## Table of density and formation energy for crystals of space group Fdd2

For 7 crystals of space group Fdd2, density and formation energy were calculated with SevenNet-0 in SevenNet 0.13.0 and are given in the table.

```
crystal	density (g/cm³)	formation energy (eV/atom)
Sr3Bi4	7.0	-0.731
BaMnCoGe2	6.3	-0.293
TiSiGe	5.4	-0.507
Sr3As4	4.5	-0.952
Ba6SiGeI4	4.3	-1.297
Cs2Se	3.8	-1.006
Sr3P4	3.5	-0.983
```

The density ranged from 3.5 g/cm³ for Sr3P4 to 7.0 g/cm³ for Sr3Bi4. In most pairs of crystals, the one with the higher density also had the higher formation energy. Against this tendency, Ba6SiGeI4 had a higher density than Sr3P4 (4.3 g/cm³ and 3.5 g/cm³) but a lower formation energy (-1.297 eV/atom and -0.983 eV/atom).